We compute the density of states near the Fermi level and density of 12 crystals of two elements with PBEsol, using CP2K 2026.2, and collect the results in the table.

```
crystal,DOS within 0.2 eV of the Fermi level (states/eV per atom),density (g/cm³)
WO2 (rutile),0.29,11.0
TaAs (NiAs type),0.30,12.4
LaC2 (I4/mmm),0.30,5.4
ScAu2 (I4/mmm),0.34,13.7
SbAs (P4/mmm),0.48,6.4
LaSi2 (I4_1/amd),0.49,5.0
LaAl6 (Pm-3m),0.58,2.3
TiP (rock salt),0.62,4.3
TaGe (zinc blende),0.80,8.6
Pt5Mo (Cm),1.02,19.6
TiNi (CsCl type),1.35,6.7
PdPt2 (CdI2 type),1.80,18.4
```

Across the table, the density of states near the Fermi level gives no clear guide to the density. At 19.6 g/cm³, the density of Pt5Mo exceeds that of every other crystal here, and at 2.3 g/cm³, the density of LaAl6 falls below all the rest. For the 3 crystals that contain lanthanum, the mean density is 4.2 g/cm³, while the remaining crystals average 11.2 g/cm³.